Formation energy, effective hole mass and effective electron mass of crystals that contain aluminium

We consider 9 crystals that contain aluminium. Their formation energy, effective hole mass and effective electron mass were calculated at the r2SCAN level with VASP and are listed in the table.

| crystal | structure | formation energy (eV/atom) | hole mass (mₑ) | electron mass (mₑ) |
|---|---|---|---|---|
| MgAl4CdS8 | F-43m | −1.27 | 0.87 | 0.4 |
| Al3GaB2N6 | P3m1 | −1.09 | 0.80 | 0.4 |
| Sc3Al2GaN6 | Pmm2 | −1.54 | 0.45 | 0.4 |
| Al4As3P | R3m | −0.66 | 0.30 | 0.3 |
| Sc6AlGa3N10 | Amm2 | −1.44 | 0.34 | 0.3 |
| AlGa2InO6 | Cm | −2.26 | 1.52 | 0.3 |
| Al2GaB3As6 | P3m1 | −0.09 | 0.26 | 0.2 |
| AlIn3S6 | R3 | −0.85 | 0.71 | 0.1 |
| Al2In2SbAs2P | P1 | −0.42 | 0.40 | 0.1 |

As a rule, though not without exceptions, the crystals with the larger effective hole masses show the lower formation energies. An example that departs from the trend is AlIn3S6. Its effective hole mass of 0.71 mₑ lies above the 0.34 mₑ of Sc6AlGa3N10, yet its formation energy is higher: −0.85 eV/atom against −1.44 eV/atom. The tendency likewise fails for MgAl4CdS8 and Sc3Al2GaN6. At 0.87 mₑ, the effective hole mass of MgAl4CdS8 is larger than the 0.45 mₑ of Sc3Al2GaN6, while its formation energy, at −1.27 eV/atom, is higher than that of Sc3Al2GaN6 (−1.54 eV/atom). The 3 crystals that contain arsenic have a mean formation energy of −0.39 eV/atom, the others one of −1.41 eV/atom.